**Values of densities for crystals of two elements**

The densities shown here for 16 crystals of two elements come from PBEsol+D3(BJ) calculations run in Quantum ESPRESSO. The mean atomic mass is taken from the formula rather than from the calculations.

```json
[
  {"crystal": "MoS2", "structure": "R3m", "mean atomic mass (u)": 53, "density (g/cm³)": 5.4},
  {"crystal": "PdPt", "structure": "R-3m", "mean atomic mass (u)": 151, "density (g/cm³)": 17.4},
  {"crystal": "MgS", "structure": "zinc blende", "mean atomic mass (u)": 28, "density (g/cm³)": 2.1},
  {"crystal": "MnPt3", "structure": "Cu3Au type", "mean atomic mass (u)": 160, "density (g/cm³)": 18.8},
  {"crystal": "LiF", "structure": "rock salt", "mean atomic mass (u)": 13, "density (g/cm³)": 2.8},
  {"crystal": "MgSe", "structure": "zinc blende", "mean atomic mass (u)": 52, "density (g/cm³)": 3.4},
  {"crystal": "TiAs", "structure": "NiAs type", "mean atomic mass (u)": 61, "density (g/cm³)": 6.2},
  {"crystal": "TiAl3", "structure": "I4/mmm", "mean atomic mass (u)": 32, "density (g/cm³)": 3.6},
  {"crystal": "BN", "structure": "zinc blende", "mean atomic mass (u)": 12, "density (g/cm³)": 3.5},
  {"crystal": "TiNi", "structure": "CsCl type", "mean atomic mass (u)": 53, "density (g/cm³)": 7.0},
  {"crystal": "MnNi3", "structure": "Cu3Au type", "mean atomic mass (u)": 58, "density (g/cm³)": 9.2},
  {"crystal": "MgS", "structure": "rock salt", "mean atomic mass (u)": 28, "density (g/cm³)": 2.8},
  {"crystal": "HfC", "structure": "rock salt", "mean atomic mass (u)": 95, "density (g/cm³)": 13.1},
  {"crystal": "SnTe", "structure": "rock salt", "mean atomic mass (u)": 123, "density (g/cm³)": 6.9},
  {"crystal": "MoGe2", "structure": "I4/mmm", "mean atomic mass (u)": 80, "density (g/cm³)": 9.3},
  {"crystal": "TiAu", "structure": "CsCl type", "mean atomic mass (u)": 122, "density (g/cm³)": 12.6}
]
```

Among these, MnPt3 has the highest density (18.8 g/cm³) and MgS (zinc blende) has the lowest density (2.1 g/cm³). On the whole, a higher mean atomic mass goes along with a higher density in this table. SnTe doesn't follow this tendency: its mean atomic mass is higher than that of MoGe2 (123 u against 80 u), yet its density is lower (6.9 g/cm³ against 9.3 g/cm³). The volume per atom explains why SnTe is less dense than MoGe2 despite its heavier atoms: 29.7 Å³ for SnTe against 14.4 Å³ for MoGe2. With density equal to mean atomic mass over volume per atom, the extra room wins out over the higher mass. The mean density is 2.8 g/cm³ across the 3 crystals that contain magnesium, compared with 8.9 g/cm³ across the others.